This table holds calculated band gaps for 8 crystals of space group P-43m. The calculations used PBEsol and were run in Quantum ESPRESSO. The mean atomic mass in the table is not a result of the calculations. It follows from the formula of each crystal.

\begin{tabular}{lrr}
\hline
crystal & band gap (eV) & mean atomic mass (u) \\
\hline
Ga4Sb3N & 0.000 & 82.27 \\
HfTa3C4 & 0.000 & 96.17 \\
Al3InSb4 & 0.839 & 85.35 \\
Zr4Co4BiSb3 & 1.039 & 97.91 \\
Al3InAs4 & 1.278 & 61.93 \\
Al3GaP4 & 1.487 & 34.32 \\
Al3InP4 & 1.637 & 39.96 \\
NaLi3TiSe4 & 2.172 & 45.28 \\
\hline
\end{tabular}

The mean atomic mass and the band gap tend to move in opposite directions in this set. Zr4Co4BiSb3 does not follow this: its mean atomic mass is higher than that of Ga4Sb3N (97.91 u against 82.27 u), yet its band gap is larger (1.039 eV against 0.000 eV). The same kind of exception appears when I compare NaLi3TiSe4 with Al3GaP4. The mean atomic mass of NaLi3TiSe4 is 45.28 u and that of Al3GaP4 is 34.32 u, so NaLi3TiSe4 has the higher mean atomic mass. Even so, the band gap of NaLi3TiSe4 (2.172 eV) is larger than that of Al3GaP4 (1.487 eV).